The table summarizes SevenNet-0 results from SevenNet for the density and volume per atom of 9 crystals of two elements. Note on the columns: the mean atomic mass is derived from the formula, not from the calculations.

| crystal | density (g/cm³) | mean atomic mass (u) | volume per atom (Å³) |
|---|---|---|---|
| Fe5Co3 (Cmmm) | 8.3 | 57 | 11.4 |
| AlNi (Pmmn) | 5.9 | 43 | 12.1 |
| CoIr (NiAs type) | 16.4 | 126 | 12.7 |
| PdSi (P4/nmm) | 7.7 | 67 | 14.4 |
| Ga2Cu (CdI2 type) | 7.3 | 68 | 15.5 |
| Hf5Ga3 (P6_3/mcm) | 11.5 | 138 | 19.8 |
| Ag2Cl3 (R-3c) | 4.5 | 64 | 23.7 |
| NbBi (I4_1md) | 10.4 | 151 | 24.1 |
| In5Bi3 (I4/mcm) | 8.3 | 150 | 29.9 |

The volume per atom spans from 11.4 Å³ for Fe5Co3 up to 29.9 Å³ for In5Bi3. Looking down the table, the crystals with a higher mean atomic mass mostly show a larger volume per atom as well. Still, there are departures from the trend, such as CoIr and Ag2Cl3. Here CoIr has the higher mean atomic mass, at 126 u against 64 u, while its volume per atom is smaller, at 12.7 Å³ against 23.7 Å³.